Change in volume per atom and distance to the site's neighbours of point defects in crystals that contain carbon

The table below lists the change in volume per atom and distance to the site's neighbours of 10 point defects in crystals that contain carbon, all calculated with r2SCAN in the unnamed plane-wave code.

\begin{tabular}{lrrrr}
\hline
crystal & crystal structure & defect & change in volume (\%) & mean distance to neighbours (Å) \\
\hline
Nb2GaC & P6\_3/mmc & Cd-doped, cell of 32 atoms & 1.201 & 3.02 \\
HfC & rock salt & F-doped, cell of 32 atoms & 0.533 & 2.45 \\
Nb4C3 & R-3m & O-doped, cell of 28 atoms & 0.234 & 2.33 \\
MoSiC2 & R3m & Bi-doped, cell of 28 atoms & 4.479 & 2.30 \\
Zr3HfCN3 & Pmmm & Ti-doped, cell of 32 atoms & -0.891 & 2.26 \\
Ta2Nb2C3 & R3m & Zr-doped, cell of 28 atoms & 1.135 & 2.23 \\
TaC & rock salt & Ti-doped, cell of 54 atoms & -0.222 & 2.23 \\
Si3GeSn2C4 & P3m1 & B-doped, cell of 40 atoms & 0.725 & 2.10 \\
SiC & P6\_3mc & 16.7\% Mo & 4.086 & 2.04 \\
Ga2Mo2C & P6\_3/mmc & 6.25\% V & -0.748 & 2.03 \\
\hline
\end{tabular}

There is no evident connection here between the change in volume per atom and the distance to the site's neighbours. At one end of the range stands Cd-doped Nb2GaC, with a distance to the site's neighbours of 3.02 Å, and at the other Ga2Mo2C with 6.25% V, with 2.03 Å. For the 3 entries that contain niobium, the mean distance to the site's neighbours comes to 2.53 Å. The other entries average 2.20 Å.